Here the calculated lattice parameter c and volume per atom are shown for 13 crystals of space group P312 that contain oxygen. The values come from PET-OMat-S calculations carried out in UPET.

| crystal | c (Å) | volume per atom (Å³) |
|---|---|---|
| CaHfMoO6 | 5.0017 | 13.68 |
| CdMoSnO6 | 4.8494 | 13.31 |
| LaTaVO6 | 5.2061 | 13.72 |
| CaZrMoO6 | 4.9887 | 13.80 |
| LaTiTaO6 | 5.1889 | 13.78 |
| SrMoSnO6 | 5.3625 | 14.98 |
| CaMoSnO6 | 5.0260 | 13.80 |
| LaHfTaO6 | 5.1481 | 14.53 |
| KMgNiIO6 | 6.5810 | 15.71 |
| LaZrTaO6 | 5.1363 | 14.66 |
| SrBiSbO6 | 5.4493 | 15.91 |
| SrMoGeO6 | 5.4236 | 13.84 |
| BaWMoO6 | 5.7601 | 16.23 |

Of the crystals in the table, KMgNiIO6 has the largest lattice parameter c, at 6.5810 Å, and CdMoSnO6 has the smallest, at 4.8494 Å. In this table, a larger lattice parameter c mostly goes along with a larger volume per atom. This does not hold for LaTaVO6 and LaZrTaO6. Although LaTaVO6 has the larger lattice parameter c of the two (5.2061 Å against 5.1363 Å), its volume per atom is smaller, at 13.72 Å³ against 14.66 Å³. Taken together, the 3 crystals in the table that contain calcium have a mean lattice parameter c of 5.0055 Å. For the other crystals, the mean is 5.4105 Å. No steady trend in the lattice parameter c is seen in the series LaTiTaO6 5.1889 Å, LaZrTaO6 5.1363 Å, LaHfTaO6 5.1481 Å, even though only one element is replaced by the next one down its group.

Not every crystal considered here is necessarily one that can be made, and calculations like these do not settle the question. Some exist only on paper.